## Calculated mean nearest-neighbour distance and density for crystals of two elements

The table lists the mean nearest-neighbour distance and density of 15 crystals of two elements, as calculated with SOGGA in VASP 6.6.1. The mean atomic mass is not a calculated result but follows from the formula.

```
crystal	structure	mean nearest-neighbour distance (Å)	density (g/cm³)	mean atomic mass (u)
TaPt5	C2/m	2.73	21.20	192.7
Ta3B2	P4/mbm	2.23	15.18	112.9
TaCo5	C2/m	2.42	11.74	79.3
ZrPb2	Cmcm	3.07	11.52	168.5
PtS	zinc blende	2.30	10.04	113.6
NiCu	P-6m2	2.45	9.44	61.1
ZrSn2	Cmcm	2.95	8.23	109.5
NbSi	Cmcm	2.49	6.70	60.5
InSe	rock salt	2.89	6.65	96.9
Cu2O	Pn-3m	1.83	6.33	47.7
TeO3	R-3c	1.93	6.29	43.9
NiSi	Pnma	2.26	6.17	43.4
V3B2	P4/mbm	2.08	6.04	34.9
GaAs	wurtzite	2.44	5.35	72.3
Y2O3	R-3c	2.22	5.29	45.2
```

Among the crystals listed, the mean nearest-neighbour distance is largest for ZrPb2 at 3.07 Å and smallest for Cu2O at 1.83 Å. Crystals with a higher mean atomic mass tend to have a larger mean nearest-neighbour distance as well. An exception is Ta3B2: its mean atomic mass is higher than that of NbSi (112.9 u against 60.5 u), yet its mean nearest-neighbour distance is smaller (2.23 Å against 2.49 Å).